For 15 crystals that contain aluminium, the band gap, formation energy and effective hole mass were calculated with PBE, using Quantum ESPRESSO, and are collected in the table below. The mean atomic mass is simply worked out from the formula, not obtained from the calculations. Band gaps calculated with PBE are usually smaller than measured ones.

\begin{tabular}{lrrrr}
\hline
crystal & band gap (eV) & formation energy (eV/atom) & mean atomic mass (u) & hole mass (mₑ) \\
\hline
AlGa4As5 (R3m) & 0.4 & -0.38 & 68.0 & 0.1 \\
Al2In3As2P3 (R3m) & 0.5 & -0.33 & 64.1 & 0.2 \\
InAlN2 (P-6m2) & 0.7 & -0.26 & 42.5 & 0.6 \\
Al2AsP (P2\_13) & 0.7 & -0.39 & 40.0 & 0.2 \\
Al3Ga2SbP4 (Cm) & 0.8 & -0.43 & 46.6 & 0.3 \\
Al4InP5 (R3m) & 1.2 & -0.54 & 37.8 & 0.4 \\
Al6InAs6P (Imm2) & 1.3 & -0.46 & 54.1 & 0.2 \\
Al7Sb2As2P3 (P1) & 1.3 & -0.43 & 48.2 & 0.3 \\
Al4C3 (R-3m) & 1.3 & -0.14 & 20.6 & 0.7 \\
Al3Ga2As2P3 (Imm2) & 1.5 & -0.49 & 46.3 & 0.2 \\
TaNbAl2O8 (C2/m) & 1.6 & -2.80 & 38.0 & 1.7 \\
Al5InN6 (R3) & 2.8 & -1.10 & 27.8 & 0.9 \\
AlInN2O8 (C2) & 3.2 & -0.72 & 24.8 & 3.6 \\
La2LuAlO6 (R-3) & 4.4 & -3.37 & 57.6 & 1.5 \\
LiAlF4 (R-3m) & 6.3 & -3.04 & 18.3 & 2.5 \\
\hline
\end{tabular}

As a tendency, a larger band gap goes with a larger effective hole mass. A few crystals may depart from it. An exception can be seen in Al3Ga2As2P3 and InAlN2. With a band gap of 1.5 eV against 0.7 eV, Al3Ga2As2P3 has the larger band gap, and still its effective hole mass is smaller: 0.2 mₑ against 0.6 mₑ for InAlN2. If we take only the 3 crystals that contain oxygen, the mean effective hole mass is 2.3 mₑ. The crystals outside this group give a mean of 0.6 mₑ. With 3.6 mₑ, the effective hole mass of AlInN2O8 is the largest in the table. The effective hole mass of AlGa4As5, 0.1 mₑ, is the smallest.